### Maximum gap near the Fermi level and distance to the site's neighbours of point defects in crystals that contain oxygen, calculated values

Below are 13 point defects in crystals that contain oxygen with their maximum gap near the Fermi level and distance to the site's neighbours. The values were calculated with r2SCAN, using VASP 6.6.1.

```
crystal	crystal structure	defect	max. gap near the Fermi level (eV)	mean distance to neighbours (Å)
NiMoO4	P2/c	Cu-doped, cell of 24 atoms	0.631	2.06
ZrCrO3	Pnma	8.33% N	0.762	2.04
MgZn4O5	R3m	8.33% Ga	1.093	1.89
Cr2O3	R-3c	Mn-doped, cell of 40 atoms	1.329	2.01
WO3	P4/nmm	25% Ti	1.635	1.92
ZnGeO3	R3c	Al-doped, cell of 40 atoms	2.151	1.90
LiTaO3	R3c	Ge-doped, cell of 40 atoms	2.450	2.28
YAlO3	R32	16.7% N	2.551	2.11
Na3SbO4	P-43n	P-doped, cell of 32 atoms	2.871	1.56
BaWO4	I4_1/a	N-doped, cell of 24 atoms	2.942	1.86
BaZrO3	cubic perovskite	12.5% Ta	3.521	2.02
SrSiO3	cubic perovskite	Ag-doped, cell of 40 atoms	3.677	2.60
ScAsO4	I4_1/amd	16.7% Si	4.269	1.63
```

Ag-doped SrSiO3 has the largest distance to the site's neighbours in the table (2.60 Å). The smallest distance to the site's neighbours belongs to P-doped Na3SbO4 (1.56 Å). Sorting by distance to the site's neighbours does not sort the maximum gap near the Fermi level in any recognizable way. With distances to the site's neighbours of 2.04 Å and 2.02 Å, ZrCrO3 with 8.33% N and BaZrO3 with 12.5% Ta are close in distance to the site's neighbours, yet their maximum gaps near the Fermi level of 0.762 eV and 3.521 eV are not.